A table of volume per atom and lattice parameter b for crystals of space group Ibam

We calculated the volume per atom and lattice parameter b of 8 crystals of space group Ibam with PET-OMAD-S, using UPET 0.3.1, and list them in the table.

| crystal | volume per atom (Å³) | b (Å) |
|---|---|---|
| K2PbAs2 | 34.8 | 13.3710 |
| K2TiAs2 | 30.7 | 13.3029 |
| K2GeAs2 | 30.3 | 13.2782 |
| Li3AuS2 | 16.6 | 11.1673 |
| ZnSiO3 | 13.9 | 10.8429 |
| Mg7GeN6 | 11.8 | 10.3840 |
| Mg7SiN6 | 11.4 | 10.2223 |
| LiAg3O2 | 13.6 | 9.8031 |

Crystals with a larger lattice parameter b tend to have a larger volume per atom as well. Mg7GeN6 and LiAg3O2 provide a counterexample. The lattice parameter b of Mg7GeN6 is larger (10.3840 Å against 9.8031 Å), but the volume per atom of Mg7GeN6 is smaller (11.8 Å³ against 13.6 Å³). Of the crystals in the table, K2PbAs2 has the largest volume per atom, at 34.8 Å³, while Mg7SiN6 has the smallest, at 11.4 Å³.